### Calculated volume per atom and density of crystals of space group Aem2 that contain tellurium

Calculations with PBEsol in VASP 6.6.1 gave the volume per atom and density of 17 crystals of space group Aem2 that contain tellurium, which are collected in the table below.

```
crystal        volume per atom (Å³)  density (g/cm³)
ZnAg2SnTe4                     31.4             6.02
CdCu2SnTe4                     29.6             6.09
ZnCuAgSnTe4                    29.6             6.07
ZnHg2PbTe4                     35.5             6.93
Zn2AlCuTe4                     27.5             5.53
ZnCu2GeTe4                     26.8             6.00
CaCu2GeTe4                     27.8             5.60
GaInHgTe4                      32.7             6.51
Al2CuAgTe4                     28.5             5.36
MgAg2SiTe4                     30.6             5.29
GaAuTeS                        25.0             7.09
Hg4Te2SeS                      30.7             7.90
Cu2HgGeTe4                     28.3             6.69
La2TeSO2                       20.7             6.26
GaCuTeS                        22.4             5.43
ZrCdCu2Te4                     29.3             5.95
CdAg2SnTe2Se2                  30.0             5.94
```

Of the crystals in the table, ZnHg2PbTe4 had the largest volume per atom, at 35.5 Å³, and La2TeSO2 the smallest, at 20.7 Å³. No clear relation between the volume per atom and the density was apparent in this table. Density was calculated from the mean atomic mass and the volume per atom. Their ratio, in u per Å³, was multiplied by 1.6605 to convert it to g/cm³. Averaged over the 4 crystals that contain sulfur, the volume per atom was 24.7 Å³, and over the remaining ones 29.8 Å³. With almost the same volume per atom (30.6 Å³ against 30.7 Å³), MgAg2SiTe4 and Hg4Te2SeS still differed markedly in density (5.29 g/cm³ against 7.90 g/cm³).